This table gives calculated formation energy, density and mean nearest-neighbour distance for 9 crystals of space group P3m1. The method is PET-OMat-S, and the program is UPET. The mean atomic mass in the table follows from the formula alone and needs no calculation.

| crystal | mean atomic mass (u) | formation energy (eV/atom) | density (g/cm³) | mean nearest-neighbour distance (Å) |
|---|---|---|---|---|
| V2GeSn | 73.3 | 0.3325 | 6.27 | 2.579 |
| Ga3In3Sb2N4 | 71.1 | 0.0209 | 6.30 | 2.276 |
| SiGe15 | 69.8 | 0.0096 | 4.90 | 2.479 |
| Ga3InAsP3 | 61.5 | −0.3232 | 4.44 | 2.426 |
| MnFe3Co10 | 58.0 | 0.0415 | 8.97 | 2.459 |
| NbMo7N8 | 54.8 | −0.5503 | 8.89 | 2.171 |
| VGe2B | 51.8 | 0.3686 | 5.57 | 2.218 |
| GaCuS2 | 49.3 | −0.4904 | 4.23 | 2.263 |
| Ti2NbMo3N6 | 46.7 | −0.8384 | 7.69 | 2.137 |

In general, the mean nearest-neighbour distance is larger where the mean atomic mass is higher, though not in every case. Compare Ga3In3Sb2N4 with MnFe3Co10: a higher mean atomic mass for Ga3In3Sb2N4 (71.1 u against 58.0 u) comes with a smaller mean nearest-neighbour distance (2.276 Å against 2.459 Å). V2GeSn has the largest mean nearest-neighbour distance in the table, 2.579 Å, and Ti2NbMo3N6 has the smallest, at 2.137 Å. Whether every crystal here can actually be made is not answered by these calculations. Some are known only on paper.